### Crystals that contain tin compared by volume per atom and density of states near the Fermi level

The values in the following table, the volume per atom and density of states near the Fermi level of 10 crystals that contain tin, were obtained from HSE06 calculations in the unnamed plane-wave code. The mean atomic mass needs no calculation of the crystal, since it follows from the formula alone.

```
crystal	mean atomic mass (u)	volume per atom (Å³)	DOS within 0.2 eV of the Fermi level (states/eV per atom)
Ni5Sn (R32)	69	11.86	0.676
NiCu2Sn (Amm2)	76	13.67	0.310
Cu3Sn (I4/mmm)	77	14.45	0.182
AgPd2Sn (Heusler)	110	16.72	0.311
AuPd2Sn (P4/mmm)	132	16.89	0.454
Co2NiCuSn4 (C2/m)	89	17.09	0.390
Co2Sn3Pb (Fmm2)	114	18.31	0.336
In2Ni2SnSb (P-4m2)	98	19.84	0.332
Ge3Sn2C (P3m1)	78	22.35	0.080
InAu4Sn2Sb (I4/mmm)	158	23.10	0.403
```

Crystals with a larger volume per atom tend to have a higher mean atomic mass as well. Ge3Sn2C and AuPd2Sn provide a counterexample. The volume per atom of Ge3Sn2C is larger (22.35 Å³ against 16.89 Å³), but the mean atomic mass of Ge3Sn2C is lower (78 u against 132 u). At 23.10 Å³, the volume per atom of InAu4Sn2Sb is the largest in the table. At the other end stands Ni5Sn, whose volume per atom of 11.86 Å³ is the smallest.